Crystals of two elements: density and volume per atom

The table covers 10 crystals of two elements. Their density and volume per atom were obtained from calculations with SVWN5 in the unnamed code. Unlike the other columns, the mean atomic mass does not come from the calculations but from the formula.

| crystal | structure | density (g/cm³) | volume per atom (Å³) | mean atomic mass (u) |
|---|---|---|---|---|
| TlI | CsCl type | 8.2 | 33.6 | 165.64 |
| HgTe | zinc blende | 8.2 | 33.2 | 164.09 |
| PbTe | rock salt | 8.6 | 32.5 | 167.40 |
| CdS | zinc blende | 5.0 | 23.8 | 72.23 |
| KF | rock salt | 2.8 | 17.2 | 29.05 |
| BAs | zinc blende | 5.4 | 13.2 | 42.87 |
| TiO2 | I4_1/amd | 4.0 | 11.0 | 26.62 |
| HfO2 | Pca2_1 | 10.9 | 10.7 | 70.16 |
| HfB2 | P6/mmm | 11.6 | 9.5 | 66.70 |
| BN | wurtzite | 3.6 | 5.8 | 12.41 |

Where the volume per atom is larger, the mean atomic mass is usually higher too. Compare KF and HfO2: volume per atom 17.2 Å³ and 10.7 Å³, mean atomic mass 29.05 u and 70.16 u. Despite the larger volume per atom, KF has the lower mean atomic mass. In the table, BN has the smallest volume per atom, 5.8 Å³, and TlI the largest, 33.6 Å³. The mean volume per atom is 9.5 Å³ for the 3 crystals that contain boron and 23.1 Å³ for all others.